Below are work function and density of states near the Fermi level for 16 films that contain silicon. All values come from PBEsol calculations run in VASP 6.6.1. All structures were taken from an earlier relaxation with PBE.

| crystal | crystal structure | film | work function (eV) | DOS within 0.2 eV of the Fermi level (states/eV per atom) |
|---|---|---|---|---|
| TiNbSi2(100) | Immm | 5.4 Å | 4.16 | 0.903 |
| HfTiSi4(010) | Amm2 | 3.6 Å | 4.58 | 0.970 |
| HfTiSi2Ge2(110) | F222 | 4.4 Å | 4.56 | 0.616 |
| TaSi2(0001) | P6_222 | 8.8 Å | 4.28 | 0.770 |
| TaWSi2Ge2(100) | C2/m | 12.3 Å | 4.30 | 0.568 |
| TiPtSiGe(100) | Pmn2_1 | 7.2 Å | 4.49 | 0.778 |
| W2Si3Ge(010) | Amm2 | 6.9 Å | 4.44 | 0.653 |
| Co3NiSi4(001) | P2_1 | 8.9 Å | 4.75 | 0.500 |
| HfCoNiSi2(100) | I-4m2 | 7.5 Å | 4.52 | 0.783 |
| WMo3Si8(010) | Immm | 11.8 Å | 4.51 | 0.408 |
| Ta3Si5Ge(001) | – | 13 Å, Si at the surface | 4.33 | 0.630 |
| NiSi(001) | Pnma | 5.6 Å | 4.41 | 0.650 |
| ZrHf2TaSi4(010) | – | 11 Å, Ta at the surface | 4.48 | 0.662 |
| WSi2(101) | I4/mmm | 6.0 Å | 5.06 | 0.659 |
| Pt2SiGe(100) | Pmn2_1 | 7.3 Å | 4.82 | 0.429 |
| IrSi(100) | Pnma | 11.1 Å | 5.03 | 0.642 |

WSi2(101) and TiNbSi2(100) mark the two ends of the range in work function, with 5.06 eV and 4.16 eV. Across these crystals, the density of states near the Fermi level varies without a clear dependence on the work function. The work function hardly separates HfTiSi4(010) (4.58 eV) from HfTiSi2Ge2(110) (4.56 eV), while the density of states near the Fermi level does, with 0.970 states/eV per atom against 0.616 states/eV per atom.